# Crystals that contain boron: mean nearest-neighbour distance and density

Listed below are 7 crystals that contain boron with their mean nearest-neighbour distance and density, as computed with r2SCAN in VASP. Values of the mean atomic mass were not calculated but follow from the composition stated in the formula.

| crystal | structure | mean atomic mass (u) | mean nearest-neighbour distance (Å) | density (g/cm³) |
|---|---|---|---|---|
| CdSnB4 | Pmmm | 46 | 2.1153 | 6.48 |
| GaB2Sb3 | Imm2 | 76 | 2.3409 | 5.93 |
| GaB5As6 | Pmm2 | 48 | 2.1053 | 5.28 |
| VB2 | P6_3/mmc | 24 | 1.8722 | 4.84 |
| AlB2As3 | P3m1 | 46 | 2.1322 | 4.55 |
| Al3GaB2N6 | P3m1 | 21 | 1.7249 | 3.89 |
| Sc2Al3BN6 | Cm | 22 | 1.8104 | 3.42 |

The mean nearest-neighbour distance is largest for GaB2Sb3, at 2.3409 Å, and smallest for Al3GaB2N6, at 1.7249 Å. In general, the mean atomic mass is higher where the mean nearest-neighbour distance is larger. AlB2As3 departs from this tendency: its mean nearest-neighbour distance is larger than that of GaB5As6 (2.1322 Å against 2.1053 Å), yet its mean atomic mass is lower (46 u against 48 u).